### Strontium vacancies and their defect formation energy and maximum shift of a host atom

Below are 17 strontium vacancies. We calculated their defect formation energy and maximum shift of a host atom with MACE-MPA-0, using MACE.

| crystal | crystal structure | defect | defect formation energy (eV) | max. shift of a host atom (Å) |
|---|---|---|---|---|
| SrPt2 | cubic Laves | Sr vacancy, cell of 23 atoms | -0.41 | 0.34 |
| Ba2Sr7 | P-3m1 | Sr vacancy (next to 3 Ba and 5 Sr), cell of 35 atoms | 0.74 | 0.21 |
| Sr3P4 | Fdd2 | Sr vacancy (site 2 of 2), cell of 27 atoms | 0.80 | 0.15 |
| SrGa2 | P6/mmm | Sr vacancy, cell of 23 atoms | 1.08 | 0.04 |
| Sr5Al9 | R-3m | Sr vacancy (18-fold site), cell of 27 atoms | 1.72 | 0.23 |
| Ba2SrSi6 | P-1 | Sr vacancy, cell of 35 atoms | 2.24 | 0.10 |
| SrCu5 | P6/mmm | Sr vacancy, +3% biaxial strain in the (0001) plane, cell of 35 atoms | 2.44 | 0.23 |
| SrHfCu2Sb4 | P4mm | Sr vacancy, cell of 31 atoms | 2.69 | 0.07 |
| SrAuSi3 | I4mm | Sr vacancy, cell of 24 atoms | 2.76 | 0.06 |
| Sr2TiNbO6 | I4/m | Sr vacancy, cell of 29 atoms | 2.78 | 0.27 |
| NaSrAs | P-62m | Sr vacancy, cell of 26 atoms | 2.79 | 0.33 |
| SrAl4 | I4/mmm | Sr vacancy, cell of 24 atoms | 2.83 | 0.06 |
| SrSiN2 | P2_1/c | Sr vacancy, cell of 31 atoms | 4.28 | 0.46 |
| Sr2SeS | P4/nmm | Sr vacancy (next to 1 S and 5 Se), cell of 31 atoms | 5.48 | 0.19 |
| SrCaTi2O6 | I-42m | Sr vacancy, cell of 39 atoms | 7.53 | 0.11 |
| SrTiO3 | I4/mcm | Sr vacancy, cell of 39 atoms | 7.70 | 0.23 |
| SrTa2O6 | P4/mmm | Sr vacancy, cell of 35 atoms | 7.82 | 0.08 |

In this table, defect formation energy and maximum shift of a host atom show no clear relation. The defect formation energy of the Sr vacancy in SrAuSi3 is 2.76 eV. That of the Sr vacancy in Sr2TiNbO6 is 2.78 eV, almost the same. Still, their maximum shift of a host atom values differ clearly: 0.06 Å and 0.27 Å.